### Table: density and lattice parameter a for crystals of the WC type

For 12 crystals of the WC type I calculated the density and lattice parameter a with optB88-vdW, using SIESTA, and the following table sets out the results. The mean atomic mass in the table is not a result of the calculations. It follows directly from the formula.

| crystal | mean atomic mass (u) | density (g/cm³) | a (Å) |
|---|---|---|---|
| CdS | 72.23 | 5.6 | 3.787 |
| NbP | 61.94 | 6.3 | 3.351 |
| WP | 107.41 | 12.0 | 3.267 |
| MoP | 63.46 | 7.1 | 3.264 |
| TaC | 96.48 | 13.8 | 3.054 |
| NbN | 53.46 | 8.0 | 2.967 |
| TaN | 97.48 | 14.8 | 2.953 |
| MoN | 54.98 | 8.9 | 2.882 |
| WN | 98.92 | 15.7 | 2.879 |
| AgPd | 107.15 | 10.8 | 2.842 |
| CuAg | 85.71 | 9.4 | 2.803 |
| BN | 12.41 | 3.4 | 2.496 |

- At one end of the range in lattice parameter a stands CdS with 3.787 Å, at the other BN with 2.496 Å.
- Here lattice parameter a and density do not follow each other in any obvious way.
- I would single out NbN and TaN: close in lattice parameter a (2.967 Å, 2.953 Å), clearly apart in density (8.0 g/cm³, 14.8 g/cm³).
- Splitting the table into the 5 crystals that contain nitrogen and the rest, I find mean values of lattice parameter a of 2.835 Å and 3.195 Å.